We calculated band gaps for 8 crystals of space group R3m that contain oxygen. The runs used PBE+D3(BJ) in Quantum ESPRESSO. Results are in the table. The input structures had already been relaxed using PBE. Unlike the other columns, mean atomic mass is not a calculated value. It is set by the formula. As a rule, PBE+D3(BJ) underestimates band gaps compared with measurement.

```
crystal,band gap (eV),mean atomic mass (u)
Zn3Cd2O5,0.0,50
KNO3,3.0,20
Zn3Hg2O5,0.0,68
AlInO3,2.1,38
LiNO3,2.6,14
NaNO3,2.6,17
GaInCdO4,0.6,52
AlAsO3,3.8,30
```

For crystals that contain nitrogen (3 of them), the average band gap is 2.7 eV. For the others it is 1.3 eV. Crystals with a larger band gap mostly have a lower mean atomic mass. The trend fails for AlAsO3 and LiNO3. Of the two, AlAsO3 has the larger band gap, at 3.8 eV against 2.6 eV. Yet its mean atomic mass of 30 u is higher than the 14 u of LiNO3.